GPAW 26.7.0 calculations with PBEsol gave the surface energy, density of states near the Fermi level and work function of the 8 films with (11-20) faces in the table.

| crystal | crystal structure | film | surface energy (J/m²) | DOS within 0.2 eV of the Fermi level (states/eV per atom) | work function (eV) |
|---|---|---|---|---|---|
| CoRh(11-20) | R-3m | 5.2 Å | 2.65 | 1.41 | 4.622 |
| NbVN2(11-20) | P-6m2 | 7.2 Å | 2.85 | 0.68 | 4.010 |
| AlNi(11-20) | R-3m | 8.1 Å | 1.93 | 0.60 | 4.356 |
| WMoN2(11-20) | P-6m2 | 8.5 Å | 2.18 | 0.53 | 4.475 |
| CoPtSi4(11-20) | R-3m | 5.8 Å | 1.62 | 0.49 | 4.944 |
| In3NiPd(11-20) | P3m1 | 8.9 Å | 1.06 | 0.45 | 4.470 |
| MoSiC2(11-20) | R3m | 6.2 Å | 2.11 | 0.38 | 4.685 |
| TaSnS2(11-20) | P6_3/mmc | 8.2 Å | 1.26 | 0.37 | 4.143 |

In this table, a higher density of states near the Fermi level usually comes with a higher surface energy. The tendency fails for CoPtSi4(11-20) compared with MoSiC2(11-20). Its density of states near the Fermi level is higher (0.49 states/eV per atom against 0.38 states/eV per atom), but its surface energy is lower (1.62 J/m² against 2.11 J/m²).